**Density and band gap for crystals that contain rubidium**

This data set lists the density and band gap of 14 crystals that contain rubidium. All values were calculated with PBEsol in CP2K 2026.2.

```
crystal                structure  density (g/cm³)  band gap (eV)
Rb4HCl3                   P4/mmm             2.77           3.20
Rb2KTaO8                   I-42m             4.44           3.01
CsRb3Ag2Bi2F12             P-4m2             5.15           2.25
RbNbO3                      Amm2             5.48           2.18
RbLuSe2                     R-3m             6.02           1.72
Rb2TlBiCl6                 Fm-3m             3.66           1.69
Rb2SeBr6                   Fm-3m             4.17           1.38
CsRbIn2Cl6                 F-43m             3.41           1.04
RbLaSn2O6                 P4/mmm             6.59           0.77
CsRbTl2Cl6                 F-43m             4.14           0.58
Rb4Au7Sn2                   R-3m             8.20           0.00
RbHgBr3         cubic perovskite             5.10           0.00
RbK3Se2                   P6/mmm             2.48           0.00
RbIn6Ni4                   P-6m2             7.84           0.00
```

For CsRb3Ag2Bi2F12 and RbHgBr3, the density is much the same, 5.15 g/cm³ as against 5.10 g/cm³. The band gap is not: 2.25 eV for CsRb3Ag2Bi2F12 and 0.00 eV for RbHgBr3. No consistent link between density and band gap is apparent in these data.